r2SCAN+D3(BJ) calculations in VASP 6.6.1 gave the Young's modulus and volume per atom listed here for 17 crystals that contain cadmium.

| crystal | structure | Young's modulus (GPa) | volume per atom (Å³) |
|---|---|---|---|
| CdSe | rock salt | 92.1 | 22.617 |
| CdSnAs2 | R-3m | 84.1 | 22.359 |
| CdSnAs2 | I-42d | 67.2 | 27.926 |
| CdSnAs2 | P-4m2 | 65.5 | 27.895 |
| CdSe | NiAs type | 44.3 | 22.926 |
| Cd2SeS | P-4m2 | 43.0 | 26.716 |
| CdHgS2 | P-4m2 | 41.9 | 25.425 |
| CdPSe3 | R-3 | 41.2 | 24.683 |
| CdSe | zinc blende | 40.6 | 28.452 |
| CdSe | P6_3/mmc | 40.4 | 27.105 |
| Cd2TeS | P-4m2 | 39.8 | 29.628 |
| CdSe | wurtzite | 39.8 | 28.532 |
| HgCdSe2 | P-4m2 | 38.6 | 28.844 |
| Cd4Te3Se | Pmm2 | 38.2 | 32.980 |
| CdTe | zinc blende | 37.7 | 34.691 |
| HgCdTe2 | P-4m2 | 37.4 | 34.795 |
| CdTe | wurtzite | 36.5 | 34.722 |

Where the volume per atom was larger, the Young's modulus was mostly lower. The comparison of CdSnAs2 (I-42d) with CdPSe3 ran the other way. With 27.926 Å³ against 24.683 Å³, CdSnAs2 (I-42d) had the larger volume per atom, yet its Young's modulus of 67.2 GPa was higher than the 41.2 GPa of CdPSe3. A similar volume per atom (22.617 Å³ for CdSe (rock salt), 22.926 Å³ for CdSe (NiAs type)) did not mean a similar Young's modulus, which came out as 92.1 GPa and 44.3 GPa.